The table gives calculated values of the work function, band gap and surface energy for 13 films with (11-20) faces. The calculations were done in GPAW with LDA.

```
crystal            crystal structure   film  work function (eV)  band gap (eV)  surface energy (J/m²)
AlP(11-20)                 NiAs type  5.4 Å                5.59           0.00                    1.3
Ni2PdPtSi2(11-20)               P3m1  3.9 Å                4.92           0.00                    1.8
CoPdO2(11-20)                   R-3m  7.0 Å                4.92           0.00                    2.0
MoP(11-20)                   WC type  8.0 Å                4.76           0.00                    2.9
Sn2AsI(11-20)                   R-3m  6.4 Å                4.56           0.00                    0.5
ScNbCo2Sb2(11-20)                R3m  6.3 Å                4.36           0.00                    2.1
HfTaN2(11-20)                  P-6m2  4.5 Å                4.18           0.00                    2.9
LuCoTeSe(11-20)                 P3m1  5.6 Å                4.06           0.00                    1.1
Nb2N(11-20)                    P-31m  5.2 Å                3.88           0.00                    3.3
YTaC2(11-20)                    R-3m  4.9 Å                3.79           0.00                    3.1
MgAl2(11-20)                   P-3m1  7.4 Å                3.79           0.00                    0.9
MgAg(11-20)                     R-3m  4.5 Å                3.77           0.00                    1.0
ZrTiN2(11-20)                   R-3m  6.2 Å                3.24           0.00                    3.1
```

Nb2N(11-20) has the highest surface energy in the table (3.3 J/m²), while the lowest surface energy belongs to Sn2AsI(11-20) (0.5 J/m²). Comparing the surface energy with the work function does not show a clear pattern in this table. A mean surface energy of 3.1 J/m² is found for the 3 crystals that contain nitrogen, while the other crystals have a mean of 1.7 J/m².